**Computed mean nearest-neighbour distance, ionisation energy, surface energy and minimum direct gap for films with (11-20) faces**

The table holds 8 films with (11-20) faces. It lists their mean nearest-neighbour distance, ionisation energy, surface energy and minimum direct gap. SIESTA was used to compute these with vdW-DF-cx.

```
crystal           crystal structure    film  mean nearest-neighbour distance (Å)  ionisation energy (eV)  surface energy (J/m²)  minimum direct gap (eV)
GaInTe2(11-20)                 R-3m   4.3 Å                                2.903                     5.3                   0.33                      0.7
SrCd2SbP(11-20)                P3m1   6.8 Å                                2.768                     4.0                   0.75                      0.5
LiAgCl2(11-20)                  R3m   6.0 Å                                2.411                     6.6                   0.28                      3.1
LiCl(11-20)                wurtzite   9.8 Å                                2.370                     7.4                   0.36                      5.9
InCuO2(11-20)                   R3m   3.5 Å                                1.965                     5.1                   0.91                      0.9
InGaZnO4(11-20)                 R3m   4.9 Å                                1.963                     5.7                   1.44                      1.1
Al2CuAgO4(11-20)              P-6m2   7.3 Å                                1.876                     4.8                   1.80                      1.1
KCaCO3F(11-20)                P-6m2  12.9 Å                                1.781                     5.7                   0.64                      4.4
```

LiCl(11-20) has the largest minimum direct gap in the table, at 5.9 eV. SrCd2SbP(11-20) has the smallest, at 0.5 eV. The ionisation energy mostly grows with the minimum direct gap. A few crystals may break this pattern. Compare Al2CuAgO4(11-20) with GaInTe2(11-20). The minimum direct gap is larger for Al2CuAgO4(11-20), at 1.1 eV against 0.7 eV. The ionisation energy of Al2CuAgO4(11-20), 4.8 eV, is nevertheless lower than that of GaInTe2(11-20), 5.3 eV.